PBEsol calculations in VASP gave the band gap and effective electron mass listed here for 10 crystals of space group Pmm2.

| crystal | band gap (eV) | electron mass (mₑ) |
|---|---|---|
| ZnBeCd2Se4 | 1.084 | 0.11 |
| Be2Cd4Te5Se | 0.948 | 0.12 |
| MgCdTeS | 1.080 | 0.15 |
| Hf3GeO8 | 2.075 | 0.45 |
| ScAl2InSb4 | 0.664 | 0.58 |
| ZrPbBi2O6 | 0.784 | 0.59 |
| Ca2LaNbO6 | 2.295 | 0.63 |
| BaSrHfTiO6 | 2.463 | 0.63 |
| NaScHf2O6 | 2.980 | 0.79 |
| KTi2BiO6 | 2.574 | 1.22 |

The effective electron mass ranged from 0.11 mₑ for ZnBeCd2Se4 to 1.22 mₑ for KTi2BiO6. A tendency showed between effective electron mass and band gap: the two mostly rose together. Against this tendency, ScAl2InSb4 had a larger effective electron mass than ZnBeCd2Se4 (0.58 mₑ and 0.11 mₑ) but a smaller band gap (0.664 eV and 1.084 eV). A mean effective electron mass of 0.13 mₑ was found for the 3 crystals that contain cadmium, and of 0.70 mₑ for the others. Measured band gaps are usually larger than those calculated with PBEsol.